We calculated the maximum gap near the Fermi level and maximum atomic spin moment of 6 point defects in crystals that contain titanium using PBE+D3(BJ) as implemented in GPAW 26.7.0. The table below collects the values.

| crystal | crystal structure | defect | max. gap near the Fermi level (eV) | max. spin moment of an atom (μB) |
|---|---|---|---|---|
| Hf2TiS6 | P-3m1 | S vacancy (site 2 of 3), cell of 35 atoms | 0.36 | 0.44 |
| TiSnS4 | P-3m1 | S vacancy (next to 3 Ti), cell of 23 atoms | 0.43 | 0.43 |
| TiBr4 | C2/c | 12.5% S | 0.52 | 0.25 |
| TiPI | P3m1 | S-doped, cell of 27 atoms | 0.64 | 0.14 |
| TiSnF8 | Cmmm | Bi-doped, cell of 40 atoms | 2.00 | 0.21 |
| HfTiCl8 | P2 | Cl vacancy (site 4 of 4), cell of 29 atoms | 2.38 | 0.52 |

Across these crystals, the maximum gap near the Fermi level and the maximum atomic spin moment appeared to vary independently. At one end of the range was the Cl vacancy in HfTiCl8, with a maximum atomic spin moment of 0.52 μB. At the other was S-doped TiPI, with 0.14 μB.